The table lists band gap and bulk modulus for 11 crystals that contain oxygen. We compute every value with PBEsol, running the unnamed code.

| crystal | structure | band gap (eV) | bulk modulus (GPa) |
|---|---|---|---|
| LaAlO3 | cubic perovskite | 3.4 | 208 |
| MgAl2O4 | spinel | 5.2 | 190 |
| SrSnO3 | Pm-3m | 1.4 | 157 |
| LiNbO3 | R-3c | 2.6 | 152 |
| LuAsO4 | I4_1/amd | 3.8 | 142 |
| ErVO4 | I4_1/amd | 0.5 | 134 |
| BaScO2F | P4/mmm | 3.1 | 128 |
| Li2MnO3 | C2/m | 1.4 | 123 |
| Li2O | antifluorite | 4.9 | 83 |
| GaAsO4 | P3_121 | 3.3 | 33 |
| K2O | antifluorite | 1.9 | 31 |

LaAlO3 has the highest bulk modulus in the table, 208 GPa, and K2O has the lowest, 31 GPa. If we plot band gap against bulk modulus for these crystals, we get no clear pattern.